# Computed band gap and effective electron mass for a set of crystals of space group Cm

Listed below are band gap and effective electron mass for 10 crystals of space group Cm. None of the values is measured, since all come from PBE+D3(BJ) calculations in SIESTA.

| crystal | band gap (eV) | electron mass (mₑ) |
|---|---|---|
| In4Se3S | 0.331 | 0.1 |
| Si2Se3S | 1.832 | 0.7 |
| Ga4Se3S | 0.936 | 0.1 |
| MgZn2CdTe4 | 1.446 | 0.1 |
| Al2Ga2As3P | 1.099 | 0.1 |
| Ga2In4Se5S | 0.541 | 0.1 |
| AsPN2Cl4 | 2.730 | 2.7 |
| Mg4Cd2Te3Se2S | 1.315 | 0.2 |
| Mg6Te3Se2S | 1.985 | 0.2 |
| GaIn2Se3 | 0.447 | 0.1 |

In most cases, a larger effective electron mass goes with a larger band gap. A counterexample is found in Si2Se3S and Mg6Te3Se2S. With 0.7 mₑ against 0.2 mₑ, Si2Se3S has the larger effective electron mass. With 1.832 eV against 1.985 eV, its band gap is still smaller than that of Mg6Te3Se2S. A mean band gap of 0.440 eV is found for the 3 crystals that contain indium. The other crystals give a mean of 1.620 eV.